This table collects the calculated elastic constant C44, density, longitudinal speed of sound and maximum zone-centre phonon frequency without LO shift of 12 crystals that contain silicon. All values come from r2SCAN calculations carried out in VASP 6.6.1.

```
crystal      structure  C44 (GPa)  density (g/cm³)  longitudinal speed of sound (km/s)  max. phonon at Γ, no LO shift (cm⁻¹)
Ba2Si     antifluorite        8.0            3.880                                 3.2                                   165
SiTe2            I-42d       20.0            4.534                                 2.7                                   378
CaSi2           P4_132       41.2            2.486                                 6.4                                   455
SiGe2Pb          P-4m2       41.6            6.074                                 4.2                                   359
Si5Pb             P3m1       43.8            4.206                                 5.7                                   485
BaSi2           P4_332       47.7            4.205                                 5.1                                   351
SiSn       zinc blende       51.7            4.480                                 5.2                                   349
Si7Sn            P-43m       71.9            3.017                                 7.4                                   487
Co3PtSi4            R3       82.1            8.753                                 6.4                                   407
HfWSi             P3m1       90.1           12.173                                 4.1                                   435
NbSi2           I4/mmm      190.2            5.601                                 8.1                                   329
SiO2            rutile      259.3            4.266                                12.0                                   958
```

The values of longitudinal speed of sound span the interval between SiTe2, with 2.7 km/s, and SiO2, with 12.0 km/s. The elastic constants C44 and longitudinal speeds of sound broadly rise together: crystals with a higher elastic constant C44 mostly show a higher longitudinal speed of sound. One departure from the tendency involves HfWSi and CaSi2. Although HfWSi has the higher elastic constant C44 of the two, at 90.1 GPa against 41.2 GPa, its longitudinal speed of sound of 4.1 km/s is lower than the 6.4 km/s of CaSi2.